**Effective hole mass and band gap of crystals that contain yttrium**

We now look at 6 crystals that contain yttrium. Their effective hole mass and band gap, as given below, come from PBEsol+U calculations carried out in SIESTA 5.4.2. All structures had first been relaxed with PBEsol, and the calculations were then done on those structures.

```
crystal   structure  hole mass (mₑ)  band gap (eV)
LuYAl2O6      I-42m           1.022           3.73
YScAl2O6      I-42m           1.042           2.99
YTiAl2O6      I-42m           1.938           1.82
Y2TiPbO6        R32           3.759           1.53
Y2TiSnO6        R32           2.264           0.96
Y2TiGeO6        R32           2.305           0.83
```

Crystals with a larger band gap mostly have a smaller effective hole mass, although this is a tendency rather than a strict rule. Compare Y2TiPbO6 with Y2TiSnO6. Although the band gap of Y2TiPbO6 (1.53 eV) is larger than that of Y2TiSnO6 (0.96 eV), the effective hole mass of Y2TiPbO6 (3.759 mₑ) is larger than that of Y2TiSnO6 (2.264 mₑ). Averaged over the 3 crystals that contain aluminium, the band gap is 2.85 eV, compared with 1.11 eV for the remaining crystals. The band gap ranges from 0.83 eV for Y2TiGeO6 up to 3.73 eV for LuYAl2O6.

Whether every one of these crystals can be made is not something these calculations can answer. Some exist only as calculated structures.